### Computed band gap on the k-point mesh and maximum atomic spin moment of crystals of space group I-4m2 that contain oxygen

For 6 crystals of space group I-4m2 that contain oxygen, the band gap on the k-point mesh and maximum atomic spin moment were calculated with r2SCAN using VASP, and the results are collected in the table. Structural relaxation had been carried out earlier with PBE+U, and the relaxed structures were used as given. Gaps under 0.1 eV are given as zero. The mean atomic mass in the table was not a result of the calculations but followed from the formula of each crystal.

| crystal | gap on the k-point mesh (eV) | max. spin moment of an atom (μB) | mean atomic mass (u) |
|---|---|---|---|
| V4FeCoO8 | 0.00 | 3.75 | 32 |
| MnAl4FeO8 | 0.00 | 4.46 | 25 |
| LuV2SbO8 | 2.20 | 0.00 | 44 |
| La2Ti3CoO10 | 1.17 | 2.72 | 40 |
| LaV2BiO8 | 3.28 | 0.00 | 48 |
| YV2BiO8 | 2.96 | 0.00 | 44 |

Across the table, the mean atomic mass was generally lower for crystals whose maximum atomic spin moment was larger.